Films with (001) faces: net spin moment per atom and work function

Below are PBEsol results for 7 films with (001) faces. The calculations were run in Quantum ESPRESSO 7.5 and give the net spin moment per atom and work function of each crystal.

```
crystal        crystal structure                     film  net moment per atom (μB)  work function (eV)
FeCo2(001)                I4/mmm                   10.6 Å                       2.0                 4.7
Fe2CoPd(001)                Cmcm                    8.1 Å                       2.0                 4.8
AlIn2Fe4(001)                  –  10 Å, In at the surface                       1.2                 4.0
FeCo(001)                   Imma                    7.9 Å                       2.2                 5.0
Co2Pd(001)                  Immm                   15.8 Å                       1.3                 4.3
MnAu2(001)                I4/mmm                   17.2 Å                       1.4                 5.0
CrMoSi2(001)                P2_1                   14.1 Å                       0.2                 4.2
```

Crystals with a larger work function tend to have a larger net spin moment per atom. The trend is not strict. An example against the trend is MnAu2(001). Its work function of 5.0 eV exceeds the 4.7 eV of FeCo2(001). Its net spin moment per atom of 1.4 μB is nonetheless smaller than that of FeCo2(001), which is 2.0 μB.